The table below lists the distance to the site's neighbours and change in volume per atom of 13 point defects in crystals that contain potassium, calculated with PBEsol in GPAW.

```json
[
  {"crystal": "K2SnAs2S6", "crystal structure": "P-3", "defect": "16.7% Cl", "mean distance to neighbours (Å)": 2.822, "change in volume (%)": 6.1},
  {"crystal": "K2NaCl3", "crystal structure": "P-3m1", "defect": "16.7% Se, +1.5% biaxial strain in the (0001) plane", "mean distance to neighbours (Å)": 3.338, "change in volume (%)": 3.9},
  {"crystal": "K2CdSe2O6", "crystal structure": "R-3m", "defect": "Bi-doped, cell of 44 atoms", "mean distance to neighbours (Å)": 2.003, "change in volume (%)": 2.4},
  {"crystal": "K4ZnAs2", "crystal structure": "R-3m", "defect": "Al-doped, cell of 28 atoms", "mean distance to neighbours (Å)": 2.310, "change in volume (%)": 1.8},
  {"crystal": "K2Se3", "crystal structure": "Cc", "defect": "Sb-doped, cell of 30 atoms", "mean distance to neighbours (Å)": 2.580, "change in volume (%)": 1.7},
  {"crystal": "K2ZrWO6", "crystal structure": "P4/mmm", "defect": "16.7% N", "mean distance to neighbours (Å)": 2.024, "change in volume (%)": 1.2},
  {"crystal": "KMgH3", "crystal structure": "cubic perovskite", "defect": "Rb-doped, cell of 40 atoms", "mean distance to neighbours (Å)": 2.841, "change in volume (%)": 1.0},
  {"crystal": "KScO2", "crystal structure": "R-3m", "defect": "14.3% Hf", "mean distance to neighbours (Å)": 2.119, "change in volume (%)": 0.5},
  {"crystal": "KCd13", "crystal structure": "Fm-3c", "defect": "In-doped, cell of 28 atoms", "mean distance to neighbours (Å)": 2.996, "change in volume (%)": 0.5},
  {"crystal": "KAlTe2", "crystal structure": "I4/mcm", "defect": "Si-doped, −2% biaxial strain in the (001) plane, cell of 32 atoms", "mean distance to neighbours (Å)": 2.663, "change in volume (%)": 0.0},
  {"crystal": "KMnF3", "crystal structure": "cubic perovskite", "defect": "Al-doped, cell of 40 atoms", "mean distance to neighbours (Å)": 1.845, "change in volume (%)": -0.8},
  {"crystal": "KBi2", "crystal structure": "cubic Laves", "defect": "Y-doped, cell of 24 atoms", "mean distance to neighbours (Å)": 3.870, "change in volume (%)": -0.8},
  {"crystal": "RbKH2", "crystal structure": "P4/mmm", "defect": "12.5% O", "mean distance to neighbours (Å)": 3.103, "change in volume (%)": -2.8}
]
```

At 6.1 %, the change in volume per atom of K2SnAs2S6 with 16.7% Cl is the largest in the set. At the other end, RbKH2 with 12.5% O has a change in volume per atom of -2.8 %. In this table, the distance to the site's neighbours and the change in volume per atom show no clear relationship. For K2SnAs2S6 with 16.7% Cl, the distance to the site's neighbours is 2.822 Å and the change in volume per atom 6.1 %. For Rb-doped KMgH3, the figures are 2.841 Å and 1.0 %, so a similar distance to the site's neighbours comes with a clearly different change in volume per atom.